Calculated formation energy and band gap on the k-point mesh of crystals that contain iron

The table below gives the formation energy and band gap on the k-point mesh of 9 crystals that contain iron, which I calculated with PBE+U in VASP 6.6.1. A gap below 0.1 eV counts as zero. Unlike the other columns, the mean atomic mass is fixed by the formula. These results say nothing about whether each crystal can actually be made. Some of them exist only on paper.

| crystal | formation energy (eV/atom) | mean atomic mass (u) | gap on the k-point mesh (eV) |
|---|---|---|---|
| Ga2FeP3O12 (C2) | -2.500 | 26.7 | 2.86 |
| NaMn3Fe2O8 (R3m) | -1.813 | 30.5 | 0.20 |
| Cr2FeO4 (I4_1md) | -2.175 | 32.0 | 2.55 |
| FeMoO3F2 (Cmcm) | -2.259 | 34.0 | 2.29 |
| Ta2Fe4O9 (P1) | -2.392 | 48.6 | 2.95 |
| Ba4FeRe2O12 (C2/m) | -2.686 | 61.6 | 1.01 |
| GdMn8Fe4 (I4/mmm) | 0.027 | 63.1 | 0.00 |
| EuFe4Sn2 (Pnnm) | 0.019 | 87.5 | 0.00 |
| Eu2Y4FeCu (Pmc2_1) | 0.057 | 97.4 | 0.00 |

Crystals with a larger band gap on the k-point mesh mostly have a lower formation energy. Cr2FeO4 and Ba4FeRe2O12 go against this: Cr2FeO4 has the larger band gap on the k-point mesh of the two (2.55 eV against 1.01 eV), yet its formation energy is higher (-2.175 eV/atom against -2.686 eV/atom). Mean band gap on the k-point mesh: 1.98 eV for the 6 crystals that contain oxygen, 0.00 eV for the rest.